For each of 10 crystals that contain hafnium, the shear modulus and transverse speed of sound were calculated with PET-OMat-S, using UPET, and are entered in the table.

\begin{tabular}{lrr}
\hline
crystal & shear modulus (GPa) & transverse speed of sound (km/s) \\
\hline
Hf2SiSnO8 (I-4m2) & 29.4 & 2.02 \\
HfP (rock salt) & 74.2 & 2.77 \\
Hf2ZnC (P6\_3/mmc) & 70.1 & 2.54 \\
Hf2AlCu (P4/mmm) & 45.0 & 2.07 \\
Hf3IrSi4 (Pm) & 66.8 & 2.50 \\
Hf2TaNb2CN4 (Cm) & 120.2 & 3.24 \\
HfTi2V2N5 (R-3m) & 141.2 & 4.31 \\
Hf2Ti5IrSi8 (Pm) & 79.8 & 3.41 \\
ZrHfW2Si4 (Pm) & 89.5 & 3.01 \\
Hf6Ga2Re (P-62m) & 39.5 & 1.75 \\
\hline
\end{tabular}

HfTi2V2N5 has the highest shear modulus, at 141.2 GPa. Hf2SiSnO8 has the lowest, at 29.4 GPa. Most crystals with a higher transverse speed of sound have a higher shear modulus too, but the trend is not strict. The trend fails for Hf2SiSnO8 and Hf6Ga2Re. Although the transverse speed of sound of Hf2SiSnO8 is higher (2.02 km/s, against 1.75 km/s), its shear modulus is lower, at 29.4 GPa against 39.5 GPa.